In the following table, 8 crystals that contain iron are compared by their net spin moments per atom. These values come from calculations with LDA in VASP. A separate method, PBEsol, was used to relax the crystal structures before these calculations were made. The mean atomic mass in the table is not a result of the calculations. It follows directly from the formula of each crystal.

```
crystal           net moment per atom (μB)  mean atomic mass (u)
MnFeNiO4 (Imma)                       0.14                 33.35
FeRuBi2O6 (R3)                        0.37                 67.09
Sc2FeBiO6 (Cm)                        0.50                 45.07
ScFe2 (P6_3/mmc)                      0.67                 52.22
Fe2TeSe (Pmmn)                        0.68                 79.57
FeNi6Pt (Cmmm)                        0.80                 75.39
InFe3Rh4 (Pmmm)                       1.54                 86.75
Mn2FeSe2S (P3m1)                      1.54                 59.29
```

- Although the net spin moment per atom of ScFe2 (0.67 μB) is almost equal to that of Fe2TeSe (0.68 μB), the mean atomic mass differs clearly: 52.22 u against 79.57 u.
- The net spin moment per atom and the mean atomic mass seem to follow each other: in most cases, a crystal with a larger net spin moment per atom also has a higher mean atomic mass.
- An exception is Mn2FeSe2S: its net spin moment per atom is larger than that of Fe2TeSe (1.54 μB against 0.68 μB), yet its mean atomic mass is lower (59.29 u against 79.57 u).
- Taking only the 3 crystals that contain oxygen, the mean net spin moment per atom comes out as 0.34 μB, compared with 1.05 μB for the remaining ones.